**Minimum direct gaps of crystals of space group C2: calculated values**

Calculations with PBE in GPAW 26.7.0 were made for 15 crystals of space group C2, and the minimum direct gaps obtained from them are listed below. All structures used here had first been relaxed with PBEsol. The mean atomic mass was derived from the formula of each crystal rather than from the calculations.

| crystal | minimum direct gap (eV) | mean atomic mass (u) |
|---|---|---|
| LiAl4Cu3O8 | 1.48 | 27.1 |
| Te8S | 0.20 | 117.0 |
| Si3PbO8 | 1.99 | 35.0 |
| Si3GeO8 | 4.85 | 23.7 |
| LuYSi2O7 | 4.90 | 39.3 |
| Zr2HfO6 | 4.71 | 50.8 |
| Sc4Te3Se3 | 0.77 | 80.0 |
| Be2Cd2Te3Se | 1.66 | 88.1 |
| Ge2SnO6 | 2.79 | 40.0 |
| SiSnSe2S2 | 1.73 | 61.5 |
| ZnGa2Te2Se2 | 1.04 | 88.3 |
| MgGa2Se2S2 | 2.35 | 55.1 |
| Ga3In2As5 | 0.15 | 81.3 |
| CO2 | 7.58 | 14.7 |
| MgHgSnSe2S2 | 1.30 | 80.8 |

The minimum direct gap and the mean atomic mass largely ran against each other: a larger minimum direct gap usually came with a lower mean atomic mass. One exception was Zr2HfO6: its minimum direct gap was larger than that of LiAl4Cu3O8 (4.71 eV against 1.48 eV), yet its mean atomic mass, 50.8 u, was higher than the 27.1 u of LiAl4Cu3O8. The largest minimum direct gap in the table was that of CO2, 7.58 eV, and the smallest was that of Ga3In2As5, 0.15 eV.